7 crystals that contain hafnium listed. Their band gap, mean nearest-neighbour distance and formation energy were calculated with RPBE, run in the unnamed code. Mean atomic mass was taken from the chemical formula. No calculation involved.

| crystal | structure | band gap (eV) | mean nearest-neighbour distance (Å) | formation energy (eV/atom) | mean atomic mass (u) |
|---|---|---|---|---|---|
| HfV2 | cubic Laves | 0.000 | 2.7596 | 0.037 | 93 |
| HfMoN2 | P-6m2 | 0.000 | 2.2142 | −0.596 | 76 |
| Zr2HfTi2NbN6 | Amm2 | 0.000 | 2.1809 | −1.371 | 53 |
| BaHfTiSnO6 | F-43m | 2.378 | 2.1941 | −2.555 | 58 |
| MgHfO3 | I4/mcm | 2.081 | 2.1288 | −2.643 | 50 |
| BaCaHfTiO6 | F-43m | 2.479 | 2.1833 | −2.968 | 50 |
| BaSrHfTiO6 | F-43m | 2.452 | 2.1953 | −3.014 | 55 |

Split the table. The 4 crystals that contain oxygen have a mean band gap of 2.348 eV. The remaining ones have 0.000 eV. Where the band gap is larger, the formation energy is mostly lower. BaHfTiSnO6 is an exception with respect to MgHfO3. Its band gap is larger (2.378 eV against 2.081 eV), but its formation energy is higher (−2.555 eV/atom against −2.643 eV/atom).